# Table of band gap, density and Poisson's ratio for crystals of space group Amm2

In the unnamed code, we ran r2SCAN calculations on 6 crystals of space group Amm2. The table holds the resulting band gap, density and Poisson's ratio.

```
crystal     band gap (eV)  density (g/cm³)  Poisson's ratio
W2SiGe3              0.00            11.60            0.170
Ta2NbCN2             0.00            11.78            0.257
GaIn3As2P2           0.50             5.07            0.275
MgZnSi4O10           4.68             3.95            0.299
MgZnSn4O10           2.06             5.78            0.325
MgZnGe4O10           2.63             5.28            0.325
```

- The 3 crystals that contain oxygen have a mean Poisson's ratio of 0.316, the others one of 0.234.
- On the whole, the Poisson's ratio rises with the band gap: where the band gap is larger, the Poisson's ratio is mostly higher too.
- Not every pair fits. Take MgZnSi4O10 (band gap 4.68 eV, Poisson's ratio 0.299) and MgZnSn4O10 (band gap 2.06 eV, Poisson's ratio 0.325): MgZnSi4O10 has the larger band gap, yet its Poisson's ratio is lower.